### Results for crystals that contain nickel: density of states near the Fermi level and density

Listed below are 19 crystals that contain nickel together with their density of states near the Fermi level and density. Each value comes from a calculation with r2SCAN in GPAW.

| crystal | structure | DOS within 0.2 eV of the Fermi level (states/eV per atom) | density (g/cm³) |
|---|---|---|---|
| TiAlNi2 | Heusler | 0.811 | 6.38 |
| NiSb | zinc blende | 0.793 | 6.65 |
| Ni3Mo | Pmmn | 0.740 | 9.75 |
| LuNi5 | P6/mmm | 0.736 | 10.01 |
| TiNi3Ru3Mo | P4mm | 0.722 | 10.04 |
| BaNi2As2 | I4/mmm | 0.707 | 6.65 |
| Ni2Sn | P6_3/mmc | 0.588 | 9.62 |
| Ni2AuSn | F-43m | 0.584 | 12.11 |
| YNi2Si2 | I4/mmm | 0.581 | 5.88 |
| Ni3Si | Cu3Au type | 0.548 | 8.11 |
| TiGaNi | P-62m | 0.542 | 7.14 |
| Ni4CuSn5 | P4/m | 0.495 | 8.97 |
| Ni3Au3Sn2 | Pm | 0.482 | 13.07 |
| NiSi2 | I4/mmm | 0.468 | 5.05 |
| ZrNiRuSi2 | I-4m2 | 0.441 | 7.03 |
| GaNi | CsCl type | 0.408 | 8.93 |
| NiPt2Ge2 | Amm2 | 0.399 | 13.05 |
| Ni2PtSi3Ge3 | Amm2 | 0.376 | 7.56 |
| Al4CoNiPt2 | Pm | 0.286 | 9.63 |

The highest density in the table belongs to Ni3Au3Sn2 (13.07 g/cm³), and the lowest belongs to NiSi2 (5.05 g/cm³). No consistent pattern links the density of states near the Fermi level to the density here. Two crystals with nearly equal density of states near the Fermi level are Ni2Sn (0.588 states/eV per atom) and YNi2Si2 (0.581 states/eV per atom). Their density still differs clearly: 9.62 g/cm³ for Ni2Sn, 5.88 g/cm³ for YNi2Si2.

It should be kept in mind that some of these crystals exist only on paper. Calculations like these cannot show whether they can be made.